**Crystals of space group P6/mmm: elastic constant C44 and mean nearest-neighbour distance**

I calculated the elastic constant C44 and mean nearest-neighbour distance for 8 crystals of space group P6/mmm with PBE, using CP2K 2026.2, and put the results in the table below.

| crystal | C44 (GPa) | mean nearest-neighbour distance (Å) |
|---|---|---|
| HfB2 | 264 | 2.0453 |
| TaB2 | 218 | 2.0008 |
| BaSi2 | 41 | 2.7712 |
| SrSi2 | 38 | 2.7047 |
| CaSi2 | 36 | 2.6217 |
| Li3N | 19 | 2.0213 |
| Li3P | 4 | 2.4497 |
| Li3As | 3 | 2.5338 |

I don't see any clear relation between the mean nearest-neighbour distance and the elastic constant C44 in this table. Look at CaSi2 36 GPa, SrSi2 38 GPa, BaSi2 41 GPa: one element changes down a group, and the elastic constant C44 increases every time.